**Crystals of space group P4/mmm and their calculated maximum zone-centre phonon frequency without LO shift and minimum optical phonon frequency**

Below are the maximum zone-centre phonon frequency without LO shift and minimum optical phonon frequency of 10 crystals of space group P4/mmm. They were calculated with PET-OMAD-S. The program was UPET. Unlike the other columns, the mean atomic mass does not come from the calculations. It is read off the formula.

```
crystal      max. phonon at Γ, no LO shift (cm⁻¹)  min. optical phonon at Γ (cm⁻¹)  mean atomic mass (u)
GeSnTeSe                                    116.2                             -117                    99
CsRbPb2I6                                   117.8                              -31                   139
CdPbSe2                                     122.2                               25                   119
Ge2Sn2TeSe3                                 148.4                             -110                    93
Na2BrCl                                     179.1                               64                    40
LiAgCl2                                     208.6                               44                    46
Ti2Ru3Mo                                    346.0                              110                    82
Ti5Ru4W                                     371.2                               60                    83
Nb2CN                                       554.9                             -112                    53
Sr2ScVO6                                    788.2                             -351                    37
```

Sorting these crystals by minimum optical phonon frequency gives no clear pattern in the mean atomic mass. Among these crystals, the minimum optical phonon frequency is highest for Ti2Ru3Mo (110 cm⁻¹). It is lowest for Sr2ScVO6 (-351 cm⁻¹).

Read the negative values in this table as imaginary frequencies. A structure with an imaginary frequency is not stable in the form given here.